Calculated values of maximum atomic spin moment and gap between filled and empty levels across point defects in crystals that contain nitrogen

The table below lists the maximum atomic spin moment and gap between filled and empty levels of 6 point defects in crystals that contain nitrogen, calculated with PBE in CP2K 2026.2. The crystal structures were relaxed beforehand with PBEsol.

```
crystal     crystal structure                                                                             defect  max. spin moment of an atom (μB)  gap between filled and empty levels (eV)
Si3N4                   I-43d                                                                           8.33% In                              0.13                                     0.000
Sc3In2N5                 C2/m                                                         Pb-doped, cell of 30 atoms                              0.25                                     0.000
ScInN2                   R-3m                 Pb-doped, −2% biaxial strain in the (0001) plane, cell of 28 atoms                              0.32                                     0.000
ZnCdC4S4N4                I-4                                                  N-on-S antisite, cell of 28 atoms                              0.59                                     0.556
GaAl3N4                 P-42m  Al vacancy (site 1 of 2), −3% biaxial strain in the (001) plane, cell of 31 atoms                              0.70                                     0.407
Ge3N4                  P6_3/m                                                                            6.25% C                              0.84                                     0.803
```

Crystals with a larger gap between filled and empty levels generally have a larger maximum atomic spin moment as well, although the trend is not without exceptions. Compare the N-on-S antisite in ZnCdC4S4N4 with the Al vacancy in GaAl3N4: the former has the larger gap between filled and empty levels, at 0.556 eV against 0.407 eV, but its maximum atomic spin moment of 0.59 μB is smaller than the 0.70 μB of the Al vacancy in GaAl3N4.